The following table gives the Young's modulus, transverse speed of sound and longitudinal speed of sound of 13 crystals that contain oxygen. Every value in it was calculated with SevenNet-0 in SevenNet.

```
crystal,Young's modulus (GPa),transverse speed of sound (km/s),longitudinal speed of sound (km/s)
BaZrTi2O7 (Imma),179.2,3.63,6.95
Li8TiGeO8 (Amm2),104.3,3.84,6.91
Y4TaNb2SbO16 (C2),151.8,3.10,5.99
HfO2 (Pca2_1),259.9,3.12,5.69
LuGa3O6 (Cm),139.9,2.82,5.64
ThSn2O6 (P-31m),152.3,2.80,5.56
BaSbO3 (R-3),131.7,2.76,5.47
Ba3V2O7 (I4/mmm),118.9,2.81,5.08
Al2Tl2SO3 (R-3m),62.6,2.03,4.21
Sr2WTeO8 (I-4),66.4,2.14,4.16
TaInO2 (P-6m2),62.3,1.57,4.03
Ba2Cu3AgO4 (C2/m),58.8,1.92,3.91
KNaBi2O6 (R3),57.1,1.95,3.68
```

Where the longitudinal speed of sound is higher, the transverse speed of sound is mostly higher as well. Not every pair fits. For TaInO2 and KNaBi2O6 the longitudinal speed of sound is 4.03 km/s and 3.68 km/s, the transverse speed of sound 1.57 km/s and 1.95 km/s, so TaInO2 has the lower transverse speed of sound in spite of its higher longitudinal speed of sound. Of the crystals in the table, Li8TiGeO8 has the highest transverse speed of sound (3.84 km/s) and TaInO2 the lowest (1.57 km/s).